**Calculated degree of spin polarisation near the Fermi level and net spin moment per atom of crystals that contain palladium**

For 16 crystals that contain palladium, the degree of spin polarisation near the Fermi level and net spin moment per atom were calculated in VASP at the PBE level and are listed in the table.

| crystal | degree of spin polarisation (%) | net moment per atom (μB) |
|---|---|---|
| CoNi2Pd (I4/mmm) | 75.8 | 0.86 |
| Co2CuPd (P4mm) | 61.0 | 0.90 |
| Ni2Pd (P-3m1) | 77.2 | 0.55 |
| MnFePd2 (Pmmm) | 64.8 | 1.91 |
| MnFeNiPd (Ama2) | 65.4 | 1.87 |
| Ni3Pd (P4/mmm) | 78.2 | 0.56 |
| MnNiPd2O4 (C2/m) | 10.8 | 0.55 |
| Ni3Pd (R-3m) | 76.7 | 0.59 |
| Fe3Pd3Pt2 (P-4m2) | 57.4 | 1.34 |
| Mn5Pd3Pt2 (P2/m) | 36.0 | 2.22 |
| PdMoSi (half-Heusler) | 52.2 | 0.63 |
| Ni5Pd2 (Immm) | 80.5 | 0.58 |
| CoNi6Pd (P4/mmm) | 74.5 | 0.76 |
| CoPdRu2Si2 (P-6m2) | 6.3 | 0.03 |
| Co3Pd2 (R-3m) | 70.8 | 1.21 |
| FeCoNiPd (P4mm) | 69.4 | 1.38 |

The largest net spin moment per atom in the table belongs to Mn5Pd3Pt2 (2.22 μB), the smallest to CoPdRu2Si2 (0.03 μB). Knowing the degree of spin polarisation near the Fermi level of a crystal in this table says little about its net spin moment per atom. Crystals that contain manganese (4 of them) average 1.64 μB in net spin moment per atom, compared with 0.78 μB for the remaining entries.